## Films with (11-20) faces: calculated mean nearest-neighbour distance and surface energy

We consider 12 films with (11-20) faces. Their mean nearest-neighbour distance and surface energy were calculated at the PET-OMAD-S level with UPET and are listed in the table.

| crystal | crystal structure | film | mean nearest-neighbour distance (Å) | surface energy (J/m²) |
|---|---|---|---|---|
| TiTaCN(11-20) | R3m | 7.7 Å | 2.0670 | 3.3 |
| HfNbCN(11-20) | R3m | 4.8 Å | 2.1447 | 3.2 |
| ZrMoN2(11-20) | P-6m2 | 5.9 Å | 2.0721 | 2.3 |
| HfC(11-20) | P6_3mc | 9.4 Å | 2.1471 | 2.0 |
| ScInN2(11-20) | P3m1 | 3.5 Å | 2.0172 | 1.4 |
| Si5Pb(11-20) | P3m1 | 4.0 Å | 2.4512 | 0.9 |
| Ga2AsP(11-20) | P3m1 | 7.8 Å | 2.3609 | 0.7 |
| Al3GaP2N2(11-20) | P3m1 | 7.0 Å | 2.0229 | 0.6 |
| GaIn2Te2Se(11-20) | P3m1 | 8.4 Å | 2.7394 | 0.3 |
| Mg2CdHgTe4(11-20) | P3m1 | 9.2 Å | 2.7498 | 0.2 |
| CdHgTeS(11-20) | P3m1 | 4.4 Å | 2.5289 | 0.2 |
| GeSb2Se4(11-20) | R-3m | 7.6 Å | 2.5010 | 0.1 |

The surface energy and the mean nearest-neighbour distance broadly move in opposite directions: a higher surface energy usually goes with a smaller mean nearest-neighbour distance. Compared with Al3GaP2N2(11-20), HfC(11-20) has a higher surface energy (2.0 J/m² versus 0.6 J/m²) but a mean nearest-neighbour distance that is larger (2.1471 Å versus 2.0229 Å), contrary to the general tendency. One more departure from the trend concerns HfNbCN(11-20) and ScInN2(11-20), where the crystal with the higher surface energy, HfNbCN(11-20) at 3.2 J/m² against 1.4 J/m², does not have the expected mean nearest-neighbour distance: its value of 2.1447 Å is larger than the 2.0172 Å found for ScInN2(11-20). Of all entries, Mg2CdHgTe4(11-20) shows the largest mean nearest-neighbour distance and ScInN2(11-20) the smallest, at 2.7498 Å and 2.0172 Å respectively.